The table lists the elastic constant C12, Young's modulus, density and elastic constant C11 of 20 crystals of four elements. All values were calculated with SevenNet-l3i5 in SevenNet.

| crystal | C12 (GPa) | Young's modulus (GPa) | density (g/cm³) | C11 (GPa) |
|---|---|---|---|---|
| Rb2NaCrF6 (Fm-3m) | 22.7 | 55.1 | 3.79 | 67.98 |
| SrCaRu2O6 (P4/mmm) | 122.0 | 137.7 | 5.71 | 226.96 |
| CaHf2SnO6 (P4/mmm) | 82.0 | 208.8 | 7.25 | 337.25 |
| Nb4BPTe2 (P-3m1) | 91.6 | 99.1 | 7.57 | 153.40 |
| HfTi4V2N7 (R3m) | 256.3 | 297.4 | 7.01 | 458.19 |
| TaSi7Ge4C4 (P3m1) | 83.2 | 48.2 | 4.92 | 155.69 |
| YCd4BiO4 (P4/mmm) | 65.8 | 49.2 | 6.96 | 110.52 |
| MnCoNiPb (F-43m) | 120.1 | 88.8 | 10.99 | 138.67 |
| HfVCN (R3m) | 230.5 | 386.0 | 10.13 | 502.94 |
| NbCrWN3 (R32) | 222.5 | 234.8 | 10.25 | 403.33 |
| Ga2In2SbAs3 (R3m) | 31.5 | 52.2 | 5.24 | 72.93 |
| InNiAg2Au (R3m) | 87.5 | 49.0 | 11.01 | 111.85 |
| MgZnCd2S4 (P3m1) | 45.3 | 48.4 | 3.85 | 78.73 |
| Al3AsPN (P3m1) | 67.9 | 74.3 | 3.10 | 113.27 |
| LiNiBrO6 (P312) | 83.9 | 61.9 | 4.11 | 180.91 |
| Sr3Zr2SnO9 (P4/mmm) | 72.5 | 217.5 | 5.40 | 303.54 |
| CsRbHfCl6 (F-43m) | 7.8 | 10.2 | 3.40 | 13.52 |
| TaNbSiC (R3m) | 100.3 | 211.6 | 9.25 | 264.96 |
| Cs4NbTlBr12 (R-3m) | 4.8 | 8.3 | 4.01 | 11.44 |
| LuSc2AlO6 (R3) | 151.0 | 206.3 | 5.65 | 311.22 |

- Crystals with a higher Young's modulus mostly have a higher elastic constant C11 as well.
- An exception appears with Rb2NaCrF6 and TaSi7Ge4C4. With 55.1 GPa, Rb2NaCrF6 has the higher Young's modulus, while TaSi7Ge4C4 has 48.2 GPa. The elastic constant C11 of Rb2NaCrF6, 67.98 GPa, is lower than the 155.69 GPa of TaSi7Ge4C4.
- The 4 crystals that contain nitrogen have a mean Young's modulus of 248.1 GPa. The others have a mean of 97.0 GPa.